# Calculated electron affinity, ionisation energy and band gap for films with (010) faces that contain tin

Below are the electron affinity, ionisation energy and band gap for 12 films with (010) faces that contain tin, calculated with PBE as implemented in GPAW.

```
crystal	crystal structure	film	electron affinity (eV)	ionisation energy (eV)	band gap (eV)
GeSnO4(010)	P2_12_12	10.2 Å	6.095	7.44	1.349
HfSn3O8(010)	Cmmm	10.3 Å	5.979	7.12	1.136
SnSiO4(010)	Cmmm	16.3 Å	5.774	7.01	1.232
ZnAg2SnO4(010)	C2/m	6.4 Å	4.964	5.41	0.445
HfSnO4(010)	Cmmm	6.9 Å	4.921	7.52	2.602
Sn2Sb2Se5(010)	Cm	8.9 Å	4.463	4.65	0.192
Ge2Sn2Te3Se(010)	Cm	10.8 Å	4.082	4.69	0.607
GeSn2Te2Se(010)	P2_1/m	6.5 Å	4.047	4.64	0.597
SiSn(010)	Amm2	6.4 Å, H-capped	3.962	4.34	0.382
Si2Sn(010)	Imm2	18.6 Å, H-capped	3.953	4.45	0.492
GeSn(010)	P2_1/m	4.4 Å, H-capped	3.507	4.93	1.424
SnPbTe2(010)	C2/m	4.6 Å	3.462	4.38	0.913
```

On the whole, a higher ionisation energy goes along with a larger electron affinity in this set. This does not hold for GeSn(010) and GeSn2Te2Se(010): the ionisation energy of GeSn(010) is higher (4.93 eV compared with 4.64 eV), but its electron affinity is smaller, 3.507 eV against 4.047 eV.